Computed elastic constant C44, transverse speed of sound, minimum direct gap and formation energy for crystals that contain nitrogen

For 6 crystals that contain nitrogen, we calculated the elastic constant C44, transverse speed of sound, minimum direct gap and formation energy with rev-vdW-DF2, using CP2K. The results are collected in the table below.

| crystal | C44 (GPa) | transverse speed of sound (km/s) | minimum direct gap (eV) | formation energy (eV/atom) |
|---|---|---|---|---|
| YAlN2 (R-3m) | 99.5 | 4.1 | 2.1 | -1.4893 |
| LiCSN (R3m) | 2.8 | 1.9 | 4.7 | -0.4184 |
| ScGaN2 (R-3m) | 77.0 | 4.2 | 2.7 | -1.1500 |
| ScInN2 (P3m1) | 46.0 | 3.0 | 1.3 | -0.9000 |
| YAl2InN4 (P-42m) | 61.2 | 3.4 | 1.7 | -1.0529 |
| Si3N4 (I-43d) | 212.4 | 6.6 | 4.2 | -1.1344 |

Among these crystals, Si3N4 has the highest transverse speed of sound, 6.6 km/s, and LiCSN the lowest, 1.9 km/s. The elastic constant C44 and the transverse speed of sound broadly rise together: a higher elastic constant C44 usually goes with a higher transverse speed of sound. An example that departs from the trend is YAlN2. Its elastic constant C44 of 99.5 GPa lies above the 77.0 GPa of ScGaN2, yet its transverse speed of sound is lower: 4.1 km/s against 4.2 km/s.